The table lists density, formation energy and volume per atom for 8 crystals that contain niobium. All values were calculated with r2SCAN in GPAW 26.7.0.

| crystal | density (g/cm³) | formation energy (eV/atom) | volume per atom (Å³) |
|---|---|---|---|
| TiNb2N3 (P4/mmm) | 7.381 | -1.3833 | 10.34 |
| NbVCN (Pmm2) | 6.112 | -0.8300 | 11.54 |
| Ta4NbMoC6 (Cm) | 12.352 | -0.5989 | 11.03 |
| TaNbWC3 (P3m1) | 12.557 | -0.4083 | 10.88 |
| TaNbWMoAs8 (Cm) | 9.075 | -0.3805 | 17.58 |
| TaNbRu6 (P4/mmm) | 12.545 | -0.1761 | 14.56 |
| NbW2C3 (P-6m2) | 11.162 | -0.1577 | 12.31 |
| NbW2C3 (P3m1) | 10.574 | 0.2589 | 13.00 |

There is a tendency here. Crystals with a higher formation energy usually have a larger volume per atom. TaNbWC3 goes against this: its formation energy is higher than that of NbVCN (-0.4083 eV/atom against -0.8300 eV/atom), yet its volume per atom is smaller (10.88 Å³ against 11.54 Å³).

The mean volume per atom is 11.75 Å³ over the 5 crystals that contain carbon. Over the others it is 14.16 Å³. The largest volume per atom is that of TaNbWMoAs8, at 17.58 Å³. The smallest volume per atom is that of TiNb2N3, at 10.34 Å³.